Calculated effective electron mass, minimum direct gap and volume per atom of crystals that contain vanadium

The table lists the effective electron mass, minimum direct gap and volume per atom of 6 crystals that contain vanadium, calculated with PBE+U in SIESTA 5.4.2.

```
crystal,structure,electron mass (mₑ),minimum direct gap (eV),volume per atom (Å³)
NbVS5,Pmn2_1,0.76,0.68,29.1
VCdBiO6,P-1,0.89,0.45,14.1
TaNb2VO10,Pm,1.80,2.03,13.8
NbVO5,Pmn2_1,1.52,2.12,13.5
NbVO5,Cm,1.47,2.19,13.5
VCdAsO6,P-1,2.18,1.63,12.3
```

The effective electron mass of VCdAsO6, 2.18 mₑ, is the largest in the table, and that of NbVS5, 0.76 mₑ, is the smallest. As a tendency, crystals whose effective electron mass is larger have a smaller volume per atom. The tendency does not hold for TaNb2VO10 and NbVO5 (Cm): the effective electron mass of TaNb2VO10 is larger (1.80 mₑ against 1.47 mₑ), but its volume per atom, 13.8 Å³, is larger than that of NbVO5 (Cm), 13.5 Å³.